The density of states near the Fermi level, surface energy and work function of 7 films with (110) faces were calculated with r2SCAN in the unnamed code, and the results are collected in the following table.

```
crystal           crystal structure    film  DOS within 0.2 eV of the Fermi level (states/eV per atom)  surface energy (J/m²)  work function (eV)
Ta2CN(110)                   Cmc2_1  12.4 Å                                                      0.432                  2.901                 2.9
TiSi(110)                      Pnma   9.5 Å                                                      0.496                  1.901                 4.0
Al5Co2NiIr2(110)               P2/m  10.6 Å                                                      0.518                  2.753                 4.4
TiAlCoRu(110)                 F-43m   8.3 Å                                                      0.498                  2.751                 4.5
Nb8Sn(110)                   I4/mmm  13.9 Å                                                      1.158                  2.614                 4.5
PtSi(110)                      Pnma   6.1 Å                                                      0.348                  1.549                 4.9
RuO2(110)                    rutile   6.3 Å                                                      0.768                  1.426                 5.7
```

A higher surface energy is, for most entries, accompanied by a smaller work function. Compared with TiSi(110), TiAlCoRu(110) combines a higher surface energy (2.751 J/m² versus 1.901 J/m²) with a larger work function (4.5 eV versus 4.0 eV), contrary to the tendency stated above. The highest surface energy in the table belongs to Ta2CN(110) (2.901 J/m²), the lowest surface energy to RuO2(110) (1.426 J/m²).